**Computed density of states near the Fermi level, mean nearest-neighbour distance and band gap for single layers**

The table we put together listed the density of states near the Fermi level, mean nearest-neighbour distance and band gap of 11 single layers, all calculated with PBE in GPAW.

| crystal | DOS within 0.2 eV of the Fermi level (states/eV per atom) | mean nearest-neighbour distance (Å) | band gap (eV) |
|---|---|---|---|
| In2TeSeS | 0.2 | 2.7348 | 0.00 |
| Ga2TeSeS | 0.3 | 2.5697 | 0.00 |
| Re2TeSe3 | 0.3 | 2.5506 | 0.00 |
| ReWSe4 | 0.3 | 2.5327 | 0.00 |
| TiReSeS3 | 0.3 | 2.4112 | 0.00 |
| In6Te6Se2S | 0.4 | 2.8299 | 0.00 |
| CoSb2Se4 | 0.4 | 2.6631 | 0.00 |
| TaSnSe2S2 | 0.4 | 2.5676 | 0.00 |
| VSnS4 | 0.4 | 2.4295 | 0.00 |
| ReWTeSe3 | 0.4 | 2.5577 | 0.00 |
| Nb3Se4 | 0.7 | 2.6289 | 0.00 |

In6Te6Se2S stood out with the largest mean nearest-neighbour distance of the set, 2.8299 Å, and TiReSeS3 with the smallest mean nearest-neighbour distance, 2.4112 Å. We looked for a link between density of states near the Fermi level and mean nearest-neighbour distance and, for these crystals, did not find a clear one.